Calculated minimum direct gap, effective electron mass and effective hole mass for crystals that contain barium

Here are 7 crystals that contain barium with their minimum direct gap, effective electron mass and effective hole mass. The values come from LDA calculations run in GPAW.

| crystal | minimum direct gap (eV) | electron mass (mₑ) | hole mass (mₑ) |
|---|---|---|---|
| BaNaP (P-62m) | 0.67 | 0.297 | 0.275 |
| Ba2InSbSe5 (Cmc2_1) | 1.13 | 0.186 | 0.547 |
| BaO (rock salt) | 1.71 | 0.460 | 0.933 |
| BaSrTe2O6 (Pm) | 1.94 | 1.460 | 0.585 |
| Ba2ZrTiO6 (Fm-3m) | 2.36 | 0.559 | 1.139 |
| BaZrO3 (cubic perovskite) | 3.33 | 0.461 | 1.149 |
| BaZr2PbO6 (Cmmm) | 3.34 | 0.571 | 0.526 |

BaZr2PbO6 has the largest minimum direct gap in the table at 3.34 eV, and BaNaP the smallest at 0.67 eV. Effective electron mass and minimum direct gap tend to move together here. The crystals with a larger effective electron mass mostly show a larger minimum direct gap. This does not hold for BaSrTe2O6 and BaZrO3, though: the effective electron mass of BaSrTe2O6 is larger (1.460 mₑ compared with 0.461 mₑ), yet its minimum direct gap is smaller than that of BaZrO3 (1.94 eV compared with 3.33 eV). BaO and BaZrO3 are close in effective electron mass, 0.460 mₑ against 0.461 mₑ. In minimum direct gap they sit well apart, 1.71 eV against 3.33 eV. 3 of the crystals contain zirconium. Their minimum direct gap averages 3.01 eV, while the others come to 1.36 eV.